### Iron-doped crystals and their computed distance to the site's neighbours and change in volume per atom

Below are distance to the site's neighbours and change in volume per atom of 18 iron-doped crystals. They come from PBEsol calculations run in the unnamed code.

| crystal | crystal structure | defect | mean distance to neighbours (Å) | change in volume (%) |
|---|---|---|---|---|
| BaIn9Ir2 | P6/mmm | Fe-doped, cell of 24 atoms | 2.7160 | -1.304 |
| Mn4Al11 | P-1 | Fe-doped, cell of 30 atoms | 2.6643 | -0.294 |
| CdTe | wurtzite | Fe-doped, cell of 36 atoms | 2.6021 | -1.420 |
| TiNiSi2 | Pmmm | Fe-doped, cell of 32 atoms | 2.5786 | 0.069 |
| NbAl5Ni2 | I4/mmm | Fe-doped, cell of 32 atoms | 2.5515 | -0.196 |
| Al4CuW | Cmme | Fe-doped, cell of 36 atoms | 2.5331 | 2.502 |
| EuAl2GaAs | P3m1 | Fe-doped, cell of 30 atoms | 2.5292 | -1.424 |
| TiAs | NiAs type | Fe-doped, −0.8% biaxial strain in the (0001) plane, cell of 36 atoms | 2.4888 | -0.685 |
| TiAlCo2 | Heusler | Fe-doped, cell of 32 atoms | 2.4859 | -0.179 |
| MnNi3 | Cu3Au type | Fe-doped, cell of 32 atoms | 2.4829 | 0.199 |
| PbTiO3 | P4mm | Fe-doped, cell of 40 atoms | 2.4468 | 0.555 |
| InAs | wurtzite | Fe-doped, cell of 36 atoms | 2.4013 | -1.643 |
| Ga3AlAs4 | P-4m2 | Fe-doped, +1% biaxial strain in the (001) plane, cell of 32 atoms | 2.3685 | -0.245 |
| AlGa2SbP2 | Imm2 | Fe-doped, −2.25% biaxial strain in the (001) plane, cell of 30 atoms | 2.3369 | 0.178 |
| Co3NiSi8 | Cmmm | Fe-doped, cell of 24 atoms | 2.2922 | 0.179 |
| Sr2RuO4 | I4/mmm | Fe-doped, cell of 35 atoms | 1.9884 | -0.067 |
| Ba3ZrHf2O9 | P4/mmm | Fe-doped, cell of 30 atoms | 1.9817 | -2.783 |
| BN | wurtzite | Fe-doped, cell of 72 atoms | 1.8124 | 2.358 |

No clear pattern links the change in volume per atom to the distance to the site's neighbours in this set.